Using LAMMPS, the Debye temperature, volume per atom, Young's modulus and longitudinal speed of sound were calculated at the rigid-ion Morse level for 13 crystals of space group Cmmm, and the values are summarised in the following table.

```
crystal       elastic Debye temperature (K)  volume per atom (Å³)  Young's modulus (GPa)  longitudinal speed of sound (km/s)
Zr2TiSiO8                               753                  11.0                  319.5                                9.43
Zr3GeO8                                 697                  11.9                  327.7                                8.87
TiSiO4                                  879                   9.4                  332.9                               10.31
Ba2SrZr2SnO9                            541                  14.4                  247.5                                6.97
Ba2SrZr3O9                              564                  14.6                  258.7                                7.34
SiGe2SnO8                               775                   9.7                  376.8                                8.82
Sr3ZrTi2O9                              615                  12.9                  244.6                                7.67
TiGeO4                                  821                   9.9                  368.2                                9.33
TiSnO4                                  691                  11.2                  314.4                                8.25
SnSiO4                                  696                  10.1                  308.2                                8.49
Ba2CaTi3O9                              581                  12.4                  226.0                                7.26
Si3GeO8                                 925                   8.6                  383.7                               10.40
Sr3Zr2SnO9                              573                  14.1                  245.7                                7.36
```

Of the crystals considered, Ba2SrZr3O9 has the largest volume per atom, at 14.6 Å³, whereas Si3GeO8, at 8.6 Å³, has the smallest. The Debye temperature broadly decreases as the volume per atom increases across the table. The comparison of Zr2TiSiO8 with SnSiO4 runs counter to this trend. Although Zr2TiSiO8 has the larger volume per atom of the two (11.0 Å³ against 10.1 Å³), its Debye temperature is higher (753 K against 696 K). Of the crystals in the table, 4 contain strontium. Their mean volume per atom is 14.0 Å³, whereas the remaining crystals average 10.5 Å³.